Volume per atom and band gap computed for a set of crystals of two elements

The table lists the volume per atom and band gap of 16 crystals of two elements, calculated with PBEsol+D3(BJ) in the unnamed plane-wave code. Unlike the other columns, the mean atomic mass is not calculated but taken from the formula.

| crystal | structure | volume per atom (Å³) | band gap (eV) | mean atomic mass (u) |
|---|---|---|---|---|
| In3Se | P4mm | 24.1 | 0.0 | 105.9 |
| BN | zinc blende | 5.8 | 4.3 | 12.4 |
| HfS2 | CdI2 type | 20.3 | 0.5 | 80.9 |
| SnSe | rock salt | 25.3 | 0.3 | 98.8 |
| In3Sb | P4/mmm | 25.0 | 0.0 | 116.6 |
| Ga3Se | P4mm | 18.9 | 0.0 | 72.0 |
| SnO2 | R-3m | 12.3 | 1.5 | 50.2 |
| InSb3 | Fm-3m | 24.6 | 0.0 | 120.0 |
| GaP | zinc blende | 19.6 | 1.4 | 50.3 |
| Mo5Si3 | I4/mcm | 13.7 | 0.0 | 70.5 |
| CeO2 | fluorite | 12.9 | 2.0 | 57.4 |
| HgTe | P3_121 | 27.9 | 0.2 | 164.1 |
| Na2S | antifluorite | 21.6 | 2.6 | 26.0 |
| BN | Cm | 8.6 | 4.0 | 12.4 |
| SnO | P4/nmm | 17.5 | 0.0 | 67.4 |
| In3Sb | Cu3Au type | 25.0 | 0.0 | 116.6 |

The largest volume per atom in the table belongs to HgTe, at 27.9 Å³, and the smallest to BN (zinc blende), at 5.8 Å³. A larger volume per atom mostly goes with a higher mean atomic mass in this table. Na2S and Mo5Si3 are one exception to this tendency: Na2S has the larger volume per atom (21.6 Å³ against 13.7 Å³), yet its mean atomic mass is lower (26.0 u against 70.5 u). Crystals that contain indium, 4 in number, have a mean volume per atom of 24.7 Å³, while the rest average 17.0 Å³.